## Results for films that contain titanium: work function and density of states near the Fermi level

This table gives calculated values of the work function and density of states near the Fermi level for 20 films that contain titanium. The calculations used PBEsol and were carried out in GPAW 26.7.0.

| crystal | crystal structure | film | work function (eV) | DOS within 0.2 eV of the Fermi level (states/eV per atom) |
|---|---|---|---|---|
| HfTiNbN3(110) | I4mm | 6.6 Å | 2.7 | 0.46 |
| ZrTiSi4(110) | C2/m | 10.5 Å | 3.2 | 0.41 |
| Ti2NO(11-20) | R-3m | 4.5 Å | 3.4 | 0.79 |
| Ti11Nb2(0001) | – | 12 Å, Nb at the surface | 3.4 | 1.03 |
| Ti2O(10-10) | CdI2 type | 15.3 Å | 3.6 | 0.92 |
| Ti3CN2(010) | C2/c | 13.5 Å | 3.7 | 0.36 |
| TiWC(11-20) | P3m1 | 4.5 Å | 3.7 | 0.78 |
| Ti2Pd(100) | I4/mmm | 4.6 Å | 3.8 | 1.65 |
| TiNbSi2(010) | – | 8 Å, Nb at the surface | 3.9 | 0.81 |
| TiCd(100) | P4/nmm | 4.3 Å | 3.9 | 1.23 |
| TiC(001) | rock salt | 4.3 Å | 3.9 | 0.23 |
| TiW2(0001) | CdI2 type | 16.5 Å | 4.1 | 1.00 |
| TiCo(110) | – | 8 Å, Ti at the surface | 4.2 | 0.86 |
| TiPtSi2(010) | P2_1/m | 5.6 Å | 4.3 | 0.73 |
| TiPdSi2(100) | Pmn2_1 | 9.8 Å | 4.4 | 0.46 |
| TiAl3(100) | I4/mmm | 5.7 Å | 4.4 | 0.88 |
| TiGa3(100) | – | 8 Å, Ga at the surface | 4.4 | 0.73 |
| TiReSi(10-10) | – | 8 Å, Re at the surface | 4.6 | 0.77 |
| Ti2ReWSi2(10-10) | – | 8 Å, W at the surface | 4.6 | 0.89 |
| TiRu2W(110) | P4/mmm | 8.4 Å | 4.7 | 0.90 |

The density of states near the Fermi level does not follow the work function in any recognizable way across the crystals listed. The density of states near the Fermi level ranges from 0.23 states/eV per atom for TiC(001) to 1.65 states/eV per atom for Ti2Pd(100).